### Band gap and mean nearest-neighbour distance across sheets that contain indium, as calculated

Using PBE as implemented in SIESTA 5.4.2, we computed the band gap and mean nearest-neighbour distance of 11 sheets that contain indium, and the table shows them side by side.

```
crystal       band gap (eV)  mean nearest-neighbour distance (Å)
In4GeSnTe8            0.000                                2.971
InSb                  0.000                                2.999
InGeBiTe4             0.000                                2.995
InGeSbTe4             0.165                                2.980
NbInS4                0.216                                2.510
TaInP2Br2             0.386                                2.564
TaNbIn2P4Br4          0.397                                2.556
InSbTeSe2             0.758                                2.894
GaIn3Te4              1.299                                2.777
In2SeS                1.457                                2.643
InClO                 2.430                                2.322
```

The 3 crystals that contain germanium have a mean band gap of 0.055 eV, against 0.868 eV for the rest. Crystals with a larger mean nearest-neighbour distance tend to have a smaller band gap. The rule does not hold for every pair. GaIn3Te4 has a larger mean nearest-neighbour distance than NbInS4 (2.777 Å against 2.510 Å), yet a larger band gap (1.299 eV against 0.216 eV). InSbTeSe2 and TaInP2Br2 likewise do not follow the rule. The mean nearest-neighbour distance of InSbTeSe2 is 2.894 Å and thus larger than that of TaInP2Br2 at 2.564 Å, whereas the band gap of InSbTeSe2, 0.758 eV, is larger than that of TaInP2Br2, 0.386 eV.